Computed minimum direct gap, lattice parameter a and formation energy for crystals of space group P4mm that contain nitrogen

I calculated the minimum direct gap, lattice parameter a and formation energy of 11 crystals of space group P4mm that contain nitrogen with PBEsol in VASP and list the results in the table below. Unlike the other columns, the mean atomic mass requires no calculation and is derived from the formula alone.

```
crystal    minimum direct gap (eV)  mean atomic mass (u)  a (Å)  formation energy (eV/atom)
Sr2TaGaN4                    0.984                 60.24   3.89                     -0.9624
BaNbNO2                      1.143                 55.25   4.04                     -2.4003
Sr2NbGaN4                    0.526                 49.24   3.89                     -0.9225
Ca2TaGaN4                    1.201                 48.36   3.80                     -0.9807
SrNbNO2                      1.268                 45.31   3.94                     -2.3951
Y2ScGaN4                     0.275                 43.56   3.33                     -1.3948
Sc2GaInN4                    0.436                 41.31   3.18                     -0.9981
YScGa2N4                     0.407                 41.17   3.27                     -1.0034
CaNbNO2                      1.860                 35.80   3.82                     -2.3499
ScAl2InN4                    0.712                 33.72   3.10                     -1.0407
SrMg2N2                      1.370                 32.85   3.78                     -0.7155
```

Of all entries, BaNbNO2 has the largest lattice parameter a (4.04 Å) and ScAl2InN4 the smallest (3.10 Å). A higher mean atomic mass mostly goes along with a larger lattice parameter a in this set.

Compare Y2ScGaN4 and CaNbNO2. The mean atomic mass of Y2ScGaN4 is higher (43.56 u against 35.80 u), but its lattice parameter a is smaller (3.33 Å against 3.82 Å), contrary to the tendency. The tendency fails as well for Sc2GaInN4 against SrMg2N2: the mean atomic mass is higher for Sc2GaInN4 (41.31 u vs. 32.85 u), but the lattice parameter a of Sc2GaInN4 is smaller (3.18 Å vs. 3.78 Å). Down the group, the lattice parameter a grows at each step: CaNbNO2 3.82 Å, SrNbNO2 3.94 Å, BaNbNO2 4.04 Å.